### Calculated density and band gap of crystals that contain zinc

The table below lists the density and band gap of 9 crystals that contain zinc, calculated with r2SCAN in VASP. The mean atomic mass listed in the table is not a calculated result. It follows directly from the chemical formula.

| crystal | structure | density (g/cm³) | band gap (eV) | mean atomic mass (u) |
|---|---|---|---|---|
| ZnInBiTe | R3m | 6.36 | 0.00 | 129.2 |
| ZnNiAg2 | P4/mmm | 9.71 | 0.00 | 85.0 |
| Mg2ZnO3 | P-6m2 | 4.05 | 2.47 | 27.0 |
| ZnHg2TeSe2 | P-3m1 | 8.82 | 0.00 | 125.4 |
| Mg2ZnCdO4 | Pmm2 | 5.75 | 1.92 | 36.3 |
| Zn2SnO4 | Pbam | 6.41 | 1.95 | 44.8 |
| Mg3ZnSe2S2 | Cmm2 | 3.18 | 3.01 | 45.0 |
| ZnHg3S4 | P6_3mc | 6.79 | 0.41 | 99.4 |
| ZnCuO2 | P4/mmm | 7.03 | 0.00 | 40.2 |

Of the crystals in the table, 3 contain magnesium. Their mean band gap is 2.47 eV, while that of the other crystals is 0.39 eV. On the whole, the density is lower where the band gap is larger, though the tendency is not strict. ZnHg3S4 and ZnInBiTe run against this tendency. ZnHg3S4 has the larger band gap of the two (0.41 eV against 0.00 eV), yet its density is higher (6.79 g/cm³ against 6.36 g/cm³).